**Crystals that contain indium: band gaps**

Below are the band gaps of 9 crystals that contain indium. They were calculated, not measured. The method was TASK, and the program was VASP 6.6.1. The geometries come from a prior relaxation with r2SCAN. The mean atomic mass depends only on the formula. It is not an output of the calculations.

<table>
<tr><th>crystal</th><th>mean atomic mass (u)</th><th>band gap (eV)</th></tr>
<tr><td>In4BiSb3 (P-43m)</td><td>129.2</td><td>0.0</td></tr>
<tr><td>LiInTe2 (P3m1)</td><td>94.2</td><td>1.2</td></tr>
<tr><td>Ga2InSb2P (P3m1)</td><td>88.1</td><td>0.0</td></tr>
<tr><td>AlIn2SbP2 (P3m1)</td><td>73.4</td><td>1.2</td></tr>
<tr><td>GaIn2AsP2 (Cm)</td><td>72.7</td><td>1.5</td></tr>
<tr><td>Ga3InAs2N2 (P3m1)</td><td>62.7</td><td>0.0</td></tr>
<tr><td>Ga2InP3 (Imm2)</td><td>57.9</td><td>2.3</td></tr>
<tr><td>InGaZnO4 (Imma)</td><td>44.8</td><td>3.3</td></tr>
<tr><td>InGaZnO4 (R3m)</td><td>44.8</td><td>2.7</td></tr>
</table>

Split the table into the 3 crystals that contain antimony and the others. The mean band gap is 0.4 eV in the first group. It is 1.8 eV in the second. Where the mean atomic mass is higher, the band gap is mostly smaller. Compare LiInTe2 with Ga3InAs2N2. LiInTe2 has the higher mean atomic mass of the two, 94.2 u against 62.7 u. Its band gap is still larger, 1.2 eV against 0.0 eV. This pair is an exception.